Using UPET 0.3.1 with PET-MAD-S 1.6, the volume per atom and density were computed for 15 crystals of space group R3m that contain silicon. The table below summarises the results. Unlike the other columns, the mean atomic mass was taken from the formula rather than calculated.

| crystal | mean atomic mass (u) | volume per atom (Å³) | density (g/cm³) |
|---|---|---|---|
| ZnSiAsP | 50 | 20.40 | 4.1 |
| Si2PbN4 | 46 | 10.90 | 7.0 |
| HfSi4PbN8 | 44 | 10.52 | 6.9 |
| Ti2Si3C5 | 24 | 11.43 | 3.5 |
| Si5Ge3Sn2 | 60 | 23.73 | 4.2 |
| TiNbSiC | 45 | 13.46 | 5.6 |
| ZrSi8SnC10 | 28 | 11.49 | 4.0 |
| Si3Ge3Pb2C2 | 74 | 19.87 | 6.2 |
| TlSiP | 88 | 24.76 | 5.9 |
| CoNi2RuSi8 | 42 | 13.33 | 5.2 |
| Si3Sn2Pb3 | 118 | 31.49 | 6.2 |
| Hf2Si3C5 | 50 | 12.53 | 6.6 |
| Si3Ge4Pb | 73 | 23.76 | 5.1 |
| Si3GeSn2N8 | 36 | 10.10 | 5.9 |
| Zr2Si3C5 | 33 | 12.75 | 4.3 |

The table showed a tendency for the volume per atom to be larger in crystals where the mean atomic mass was higher. One exception was Si2PbN4, whose mean atomic mass of 46 u was higher than the 33 u of Zr2Si3C5, while its volume per atom, 10.90 Å³, was smaller than that of Zr2Si3C5, 12.75 Å³. Averaged over the 3 crystals that contain nitrogen, the volume per atom was 10.51 Å³, and over the remaining ones 18.25 Å³.